Using GPAW with PBE, the minimum direct gaps were calculated for 9 crystals that contain sulfur, and the results are collected in the table below. For the relaxation of the crystal structures, LDA was used, a different method from the one behind these values. It should be said that the mean atomic mass is taken from the formula and not from the calculations.

```
crystal             minimum direct gap (eV)  mean atomic mass (u)
Cd2Hg2SeS3 (Pmm2)                       0.2                   100
Zn2Cd2SeS3 (Pmm2)                       1.3                    66
FeAsS (P2_1/c)                          1.0                    54
ZrTiS4 (P-4m2)                          0.3                    45
Cr2S3 (R-3)                             0.2                    40
FeS2 (Pnnm)                             1.4                    40
Ca2ZrTiS2O4 (I4mm)                      2.4                    35
RbNa5S6 (Amm2)                          1.7                    33
Na5LiS6 (Amm2)                          1.7                    26
```

As a rough trend, the minimum direct gap is smaller for crystals whose mean atomic mass is higher. Zn2Cd2SeS3 and Cr2S3 go against this tendency. Zn2Cd2SeS3 has the higher mean atomic mass of the two (66 u against 40 u), but its minimum direct gap (1.3 eV) is larger than that of Cr2S3 (0.2 eV).